The ionisation energy and electron affinity listed here for 6 sheets that contain indium are calculated values (PBE+D3, PySCF). Before the property calculations, each structure was relaxed with PBE+D3(BJ).

| crystal | form | ionisation energy (eV) | electron affinity (eV) |
|---|---|---|---|
| GaInTe2 | single layer | 5.383 | 3.9 |
| InS | 3 layers | 6.108 | 5.0 |
| InTe | single layer | 5.466 | 3.8 |
| InSe | turned 180°, Se over a hollow | 5.671 | 4.7 |
| GaInSeS | 2 layers | 5.756 | 4.6 |
| In2SeS | 2 layers | 5.960 | 4.8 |

A higher ionisation energy generally goes with a larger electron affinity here, though not in every case. An exception: InTe has a higher ionisation energy than GaInTe2 (5.466 eV against 5.383 eV), yet its electron affinity is smaller (3.8 eV against 3.9 eV). Of all entries, InS reaches the highest ionisation energy, 6.108 eV, while GaInTe2 has the lowest ionisation energy, 5.383 eV.